For 9 crystals of three elements, the table gives the minimum direct gap and effective hole mass as calculated with AM05. The calculations were run in SIESTA. The crystal structures used here were relaxed beforehand with r2SCAN. The mean atomic mass in the table is not a result of the calculations. It follows directly from the chemical formula.

| crystal | mean atomic mass (u) | minimum direct gap (eV) | hole mass (mₑ) |
|---|---|---|---|
| ZrPtGe (half-Heusler) | 119.6 | 1.9 | 0.388 |
| GaAlSb2 (Pmc2_1) | 85.1 | 0.6 | 0.113 |
| In2Sn3O6 (I4/mmm) | 62.0 | 0.3 | 0.565 |
| ZnGeP2 (I-42d) | 50.0 | 1.4 | 0.192 |
| HfTiO4 (Pmc2_1) | 48.4 | 3.0 | 3.711 |
| BaTiO3 (I4/m) | 46.6 | 2.8 | 2.170 |
| GaAlP2 (Pmc2_1) | 39.7 | 1.6 | 0.347 |
| HfTi3O8 (C2/m) | 37.5 | 1.9 | 2.510 |
| HfSi3O8 (C2/m) | 32.6 | 3.3 | 1.540 |

Across most of the table, the crystals with a larger minimum direct gap are also the ones with a larger effective hole mass. In2Sn3O6 and ZnGeP2 are one counterexample. The minimum direct gap of ZnGeP2 (1.4 eV) is larger than that of In2Sn3O6 (0.3 eV), but the effective hole mass of ZnGeP2 (0.192 mₑ) is smaller than that of In2Sn3O6 (0.565 mₑ).